Calculated formation energy, band gap, density and mean nearest-neighbour distance for crystals that contain beryllium

The formation energy, band gap, density and mean nearest-neighbour distance of 12 crystals that contain beryllium were calculated with vdW-DF-cx, using SIESTA, and are given in the table.

| crystal | structure | formation energy (eV/atom) | band gap (eV) | density (g/cm³) | mean nearest-neighbour distance (Å) |
|---|---|---|---|---|---|
| ZnBe5 | P6/mmm | 0.128 | 0.00 | 3.3 | 2.191 |
| BeHg4Te5 | Imm2 | -0.123 | 0.19 | 7.6 | 2.667 |
| ScBe5 | P6/mmm | -0.237 | 0.00 | 2.4 | 2.264 |
| HfBe5 | P6/mmm | -0.244 | 0.00 | 6.1 | 2.235 |
| ZrBe5 | P6/mmm | -0.264 | 0.00 | 3.6 | 2.254 |
| MgBe2As2 | P-3m1 | -0.334 | 0.66 | 4.0 | 2.398 |
| BeSnS2 | P4mm | -0.380 | 0.00 | 4.1 | 2.417 |
| Be3HgTe2S2 | R3m | -0.423 | 0.99 | 5.3 | 2.315 |
| Be3CdTe2S2 | R3m | -0.518 | 1.62 | 4.5 | 2.311 |
| ZnBe3Te2S2 | R3m | -0.584 | 1.95 | 4.3 | 2.280 |
| BeCdSeS | P3m1 | -0.633 | 1.04 | 4.7 | 2.291 |
| MgBe3Te2S2 | R3m | -0.734 | 1.89 | 3.7 | 2.301 |

Crystals that contain sulfur (6 of them) average 1.25 eV in band gap. The others average 0.14 eV. On the whole, band gap runs against formation energy: the higher the formation energy, the smaller the band gap, with exceptions. Compare BeHg4Te5 and ZrBe5. BeHg4Te5 has a higher formation energy (-0.123 eV/atom vs -0.264 eV/atom), but its band gap is larger: 0.19 eV vs 0.00 eV.